This table contains calculated values of the minimum direct gaps for 15 crystals that contain indium. The calculations were made with G0W0@PBEsol in VASP. Structures relaxed beforehand with PBEsol were used. The mean atomic mass column follows directly from the formula, not from the calculations.

| crystal | structure | minimum direct gap (eV) | mean atomic mass (u) |
|---|---|---|---|
| InI | Cmcm | 1.57 | 121 |
| In4AsP3 | Amm2 | 0.81 | 78 |
| AlInSbP | Pmm2 | 0.77 | 74 |
| Al2GaInSe6 | R3 | 1.00 | 71 |
| AlIn2P3 | P3m1 | 1.90 | 58 |
| YInN2 | R-3m | 2.65 | 58 |
| InCuW2O8 | P2 | 1.24 | 56 |
| GaInN2 | R-3m | 1.28 | 53 |
| GaInN2 | Cm | 1.10 | 53 |
| AlInP2 | R3m | 2.33 | 51 |
| ScInN2 | R-3m | 3.37 | 47 |
| NbInO4 | Cmmm | 3.46 | 45 |
| AlInCu2O4 | P2/m | 2.37 | 42 |
| YAl2InN4 | P3m1 | 2.25 | 39 |
| Al2GaInN4 | P-42m | 3.09 | 37 |

The minimum direct gap mostly decreases as the mean atomic mass increases. This does not hold for InI and Al2GaInSe6. The mean atomic mass of InI is higher, 121 u against 71 u, while its minimum direct gap is larger, 1.57 eV against 1.00 eV. In addition, AlIn2P3 deviates from the tendency when compared with GaInN2 (Cm). Its mean atomic mass is higher (58 u compared with 53 u), whereas its minimum direct gap is larger than that of GaInN2 (Cm) (1.90 eV compared with 1.10 eV). The largest minimum direct gap in the table is found for NbInO4 (3.46 eV), the smallest for AlInSbP (0.77 eV).